### Crystals that contain sulfur: volume per atom and band gap

This table contains 8 crystals that contain sulfur with their volume per atom and band gap, calculated with r2SCAN in the unnamed plane-wave code.

```
crystal     structure  volume per atom (Å³)  band gap (eV)
Y2S3            P-3m1                23.505          2.172
SiSn3Se7S          P1                30.645          1.979
MgCd5Se3S3       P3m1                26.626          1.226
Cd4PbS5          C2/m                21.436          0.996
ZrS2            Fd-3m                23.873          0.789
ZnSnS2          P-4m2                25.608          0.240
W2MoS9           Cmmm                27.648          0.000
WMo2S9          P-3m1                25.364          0.000
```

There is no evident relation between band gap and volume per atom among these crystals.